We calculated the transverse speed of sound, shear modulus, bulk modulus and density of 16 crystals that contain sodium with PBEsol, using VASP, and collected the results in the table below.

| crystal | structure | transverse speed of sound (km/s) | shear modulus (GPa) | bulk modulus (GPa) | density (g/cm³) |
|---|---|---|---|---|---|
| NaLi3S2 | Pn-3m | 3.5 | 20.67 | 38.13 | 1.7 |
| KNaPdH4 | I-4m2 | 1.8 | 8.09 | 18.66 | 2.6 |
| Na3Li3Br2Cl4 | C2/m | 2.5 | 16.30 | 27.49 | 2.6 |
| NaLi3F4 | Pm-3m | 4.1 | 44.86 | 65.52 | 2.6 |
| RbNaLi2O2 | Pmn2_1 | 2.4 | 15.91 | 25.95 | 2.7 |
| Na3LiF4 | Pm-3m | 3.6 | 35.07 | 53.68 | 2.7 |
| Na4BrF3 | Pm-3m | 2.7 | 20.35 | 33.45 | 2.8 |
| NaMgF3 | cubic perovskite | 3.9 | 45.55 | 76.47 | 2.9 |
| KNaI2 | R-3m | 1.5 | 7.37 | 14.50 | 3.5 |
| CsNaI2 | P4/mmm | 1.2 | 5.30 | 12.06 | 3.6 |
| NaGa2AgTe4 | I-4 | 1.2 | 7.32 | 36.56 | 5.1 |
| NaLuS2 | R-3m | 2.6 | 34.58 | 51.62 | 5.1 |
| NaSbO2 | R-3m | 2.8 | 40.92 | 79.20 | 5.2 |
| NaPbO2 | P4/mmm | 2.7 | 56.19 | 103.55 | 7.9 |
| NaAgAu2O2 | Cmme | 0.6 | 3.61 | 63.32 | 8.6 |
| NaTl3 | Cu3Au type | 1.0 | 8.90 | 30.29 | 9.8 |

The data showed a general tendency for the shear modulus to be higher where the transverse speed of sound was higher. Against this tendency, the transverse speed of sound of Na3LiF4 (3.6 km/s) exceeded that of NaPbO2 (2.7 km/s), while the shear modulus of Na3LiF4, at 35.07 GPa, was lower than that of NaPbO2, at 56.19 GPa.